Below are volume per atom, net spin moment per atom and band gap on the k-point mesh for 8 crystals that contain oxygen. These are calculated values, obtained with PBE+U in VASP. A gap below 0.1 eV counts as zero. Unlike the other columns, the mean atomic mass follows directly from the formula.

| crystal | volume per atom (Å³) | net moment per atom (μB) | mean atomic mass (u) | gap on the k-point mesh (eV) |
|---|---|---|---|---|
| MnAl2O4 (spinel) | 10.21 | 0.000 | 24.7 | 3.15 |
| SrLa2Fe2O7 (I4mm) | 13.20 | 0.000 | 49.1 | 2.83 |
| V3Zn2CrO8 (R3m) | 11.14 | 0.000 | 33.1 | 1.91 |
| LiVMnO5 (Pmn2_1) | 12.18 | 0.375 | 24.1 | 0.76 |
| Sr4ScMn2O9 (Fmm2) | 13.89 | 0.438 | 40.6 | 0.00 |
| Sr5Mn2SbO10 (I4/mmm) | 14.51 | 0.389 | 46.1 | 0.00 |
| LiCr11O17 (R3m) | 12.93 | 1.138 | 29.3 | 0.00 |
| VZn2SeO7 (P2_1) | 14.16 | 0.090 | 33.9 | 0.00 |

A larger band gap on the k-point mesh tends to go with a smaller net spin moment per atom. This is a tendency, not a strict rule. An exception: LiVMnO5 has a larger band gap on the k-point mesh than VZn2SeO7 (0.76 eV against 0.00 eV), yet its net spin moment per atom of 0.375 μB is larger than the 0.090 μB of VZn2SeO7.